### Summary of calculated density, net spin moment per atom and volume per atom in crystals of space group P4mm

Here we summarize r2SCAN calculations in VASP of the density, net spin moment per atom and volume per atom for 6 crystals of space group P4mm. The mean atomic mass is included for reference and follows from the formula, not from any calculation.

```
crystal     density (g/cm³)  mean atomic mass (u)  net moment per atom (μB)  volume per atom (Å³)
Mn2AlGaIn2             6.49                 72.70                      1.14                  18.6
FeCoNi3Pd3            10.08                 76.26                      1.09                  12.6
MnFe2Co                7.74                 56.39                      2.65                  12.1
Mn2Fe4CoNi             7.76                 56.36                      2.56                  12.1
MnFe2Ni                7.76                 56.33                      2.47                  12.1
Al5CoNi3Cu             6.05                 43.35                      0.08                  11.9
```

The volume per atom spans from 11.9 Å³ for Al5CoNi3Cu to 18.6 Å³ for Mn2AlGaIn2. If you sort the crystals by volume per atom, the mean atomic mass mostly increases along with it, though a few crystals break the pattern. One exception is Mn2AlGaIn2, with a volume per atom of 18.6 Å³ and a mean atomic mass of 72.70 u, compared with FeCoNi3Pd3, with a volume per atom of 12.6 Å³ and a mean atomic mass of 76.26 u. Its volume per atom is larger, but its mean atomic mass is lower.